The table below collects the mean nearest-neighbour distance and net spin moment per atom of 12 films that contain cobalt, all of which were calculated at the PBEsol level with Quantum ESPRESSO.

```
crystal        crystal structure                    film  mean nearest-neighbour distance (Å)  net moment per atom (μB)
CoRuSiGe(100)               P2_1                   9.3 Å                                 2.36                       0.0
AlCo(001)                  P2_13                   9.1 Å                                 2.36                       0.2
MnCoNi2(110)               F-43m                   5.9 Å                                 2.36                       1.6
CoCu(11-20)              WC type                   8.6 Å                                 2.37                       0.8
MnFe2Co2(001)               C2/m                  13.3 Å                                 2.38                       2.2
Mn2CoNi(110)              P4/mmm                   6.1 Å                                 2.40                       2.1
CoAg(11-20)              WC type                   5.3 Å                                 2.40                       0.9
CoRu3(100)                  Imm2                   4.0 Å                                 2.41                       0.5
CoPd(111)                      –  8 Å, Pd at the surface                                 2.42                       1.0
CoNiCu(100)                 C2/m                   6.1 Å                                 2.45                       0.8
Co5Pt(001)                  P2/m                   6.1 Å                                 2.47                       1.6
CoNiPd2(110)                Pmmm                   8.5 Å                                 2.50                       0.9
```

CoRuSiGe(100) has the smallest net spin moment per atom in the table, 0.0 μB, whereas that of MnFe2Co2(001), 2.2 μB, is the largest. Within this table, the mean nearest-neighbour distance and the net spin moment per atom show no clear relation to each other. Those 3 crystals in the table that contain manganese show a mean net spin moment per atom of 2.0 μB, the rest one of 0.7 μB.